**Calculated values for crystals that contain chlorine, effective hole mass, bulk modulus, transverse speed of sound and band gap**

For 9 crystals that contain chlorine we calculated the effective hole mass, bulk modulus, transverse speed of sound and band gap with PBE, using CP2K. The results are collected in the table below.

| crystal | structure | hole mass (mₑ) | bulk modulus (GPa) | transverse speed of sound (km/s) | band gap (eV) |
|---|---|---|---|---|---|
| Li4BrCl3 | Pm-3m | 1.3 | 29.92 | 2.93 | 5.74 |
| LiCl | rock salt | 1.2 | 31.57 | 3.27 | 6.17 |
| Li2BrCl | P4/mmm | 1.2 | 28.25 | 2.66 | 5.36 |
| Li4Br3Cl | Pm-3m | 1.2 | 26.96 | 2.46 | 5.13 |
| Li5BrCl4 | R-3m | 0.9 | 30.40 | 2.99 | 4.96 |
| Cs2AgAsCl6 | Fm-3m | 0.4 | 25.21 | 1.64 | 1.27 |
| CsPbCl3 | cubic perovskite | 0.2 | 21.69 | 1.58 | 2.14 |
| CsPbICl2 | P4/mmm | 0.2 | 18.83 | 1.43 | 1.57 |
| CsPbI2Cl | P4/mmm | 0.2 | 16.63 | 1.34 | 1.47 |

Sorted by transverse speed of sound, the crystals appear in exactly the same order as when sorted by bulk modulus, without exception. The highest transverse speed of sound in the table belongs to LiCl, and the lowest transverse speed of sound belongs to CsPbI2Cl. Splitting the table by whether the crystals contain caesium gives a mean transverse speed of sound of 1.50 km/s for those 4 crystals and 2.86 km/s for the rest.